Tabulated density of states near the Fermi level and mean nearest-neighbour distance for crystals that contain yttrium

Each of the 10 crystals that contain yttrium in the table has been treated with PBE+D3(BJ) in VASP 6.6.1, and the density of states near the Fermi level and mean nearest-neighbour distance given there are the results of these calculations.

| crystal | DOS within 0.2 eV of the Fermi level (states/eV per atom) | mean nearest-neighbour distance (Å) |
|---|---|---|
| YCl (R-3m) | 1.61 | 2.7599 |
| YNbAs2Cl2 (P-6m2) | 0.74 | 2.7480 |
| YAsTe2Se2 (P-6m2) | 0.62 | 2.8700 |
| YSbTe4 (P-6m2) | 0.60 | 3.0577 |
| YAlB2N4 (P3m1) | 0.38 | 1.7897 |
| Y2C2IBr (Cm) | 0.29 | 2.2097 |
| YCI (C2/m) | 0.28 | 2.2457 |
| LaYTe6 (Amm2) | 0.25 | 3.1282 |
| YTe3 (Cmcm) | 0.24 | 3.0971 |
| YNbSe4 (P2/m) | 0.18 | 2.6270 |

At the upper end of the density of states near the Fermi level values stands YCl with 1.61 states/eV per atom. The lower end is held by YNbSe4, with 0.18 states/eV per atom. Across these crystals, mean nearest-neighbour distance and density of states near the Fermi level appear to vary independently of one another.